# Band gaps across crystals that contain caesium

We ran LDA calculations in CP2K on 10 crystals that contain caesium, and what you see in the table are the resulting band gaps. We took the structures as relaxed with PBE and then ran the calculations on them. Keep in mind that the mean atomic mass comes from the formula, not from the calculations.

\begin{tabular}{lrrr}
\hline
crystal & structure & mean atomic mass (u) & band gap (eV) \\
\hline
CsMn2P2 & I4/mmm & 60.9 & 0.000 \\
Cs2SnI6 & Fm-3m & 127.3 & 0.000 \\
CsNiCl3 & P6\_3/mmc & 59.6 & 0.880 \\
Cs2HgMoF6 & Fm-3m & 67.6 & 0.000 \\
Cs4Sb3P3 & Cm & 99.0 & 0.355 \\
CsTlICl & P4mm & 124.9 & 2.567 \\
Cs2CaZnBr6 & Fm-3m & 85.1 & 2.282 \\
Cs4Sb3As3 & Cm & 112.2 & 0.273 \\
Cs2Rb2Se3S3 & Cm & 77.0 & 0.781 \\
Cs2ZnMoF6 & Fm-3m & 54.1 & 0.000 \\
\hline
\end{tabular}

For band gap and mean atomic mass, there's no clear pattern across the table.

These calculations do not settle whether the crystals can be made. Some of them have only ever existed on paper.